Values for lattice parameter b, formation energy and mean nearest-neighbour distance of 6 crystals of space group Immm that contain aluminium come from PBEsol calculations run in CP2K. Only the mean atomic mass is not a calculated value. It follows from the formula.

```
crystal   mean atomic mass (u)   b (Å)  formation energy (eV/atom)  mean nearest-neighbour distance (Å)
AlSb                      74.4  4.9604                      0.0524                               2.8540
TiAl2                     33.9  3.7250                     −0.1889                               2.7704
Al2Cu                     39.2  3.7609                     −0.0734                               2.6854
Al2Ni                     37.6  3.2421                     −0.3842                               2.5328
AlRu3                     82.5  4.3276                     −0.0989                               2.5097
TaAl2N3O                  41.8  4.1091                     −0.6717                               1.8570
```

At 4.9604 Å, the lattice parameter b of AlSb is the largest here. The lattice parameter b of Al2Ni, 3.2421 Å, is the smallest. The lattice parameter b and the mean atomic mass tend to move together: larger lattice parameter b, higher mean atomic mass. Compare AlSb and AlRu3: the lattice parameter b of AlSb is larger (4.9604 Å against 4.3276 Å), while its mean atomic mass is lower (74.4 u against 82.5 u).